**The effective electron mass, formation energy, minimum direct gap and density of crystals of space group P1**

Below are the effective electron mass, formation energy, minimum direct gap and density of 8 crystals of space group P1. None of these numbers comes from experiment. They were all calculated in the unnamed plane-wave code at the PBEsol level.

| crystal | electron mass (mₑ) | formation energy (eV/atom) | minimum direct gap (eV) | density (g/cm³) |
|---|---|---|---|---|
| Si3GeO8 | 0.657 | −2.5142 | 4.997 | 2.236 |
| Si3SnO8 | 0.861 | −2.4299 | 3.803 | 2.421 |
| Si3GeAs4SeO | 0.550 | −0.3135 | 0.672 | 3.988 |
| ZnGa2CdCu2S6 | 0.111 | −0.6341 | 0.452 | 4.542 |
| ScInSiGeO7 | 0.431 | −2.4553 | 3.336 | 4.607 |
| Al2GaInSbAs3 | 0.045 | −0.2600 | 0.353 | 4.754 |
| ScAlGa4In2Se12 | 0.180 | −0.6291 | 0.842 | 5.395 |
| ZnBe2Cd3Te6 | 0.114 | −0.3481 | 1.355 | 5.743 |

Now compare minimum direct gap and formation energy. Crystals with a larger minimum direct gap mostly have a lower formation energy. This is a tendency, not a strict rule. Not every pair follows the trend. For ZnBe2Cd3Te6 the minimum direct gap is 1.355 eV and the formation energy is −0.3481 eV/atom. For ZnGa2CdCu2S6 they are 0.452 eV and −0.6341 eV/atom. So ZnBe2Cd3Te6 has the larger minimum direct gap, but its formation energy is higher.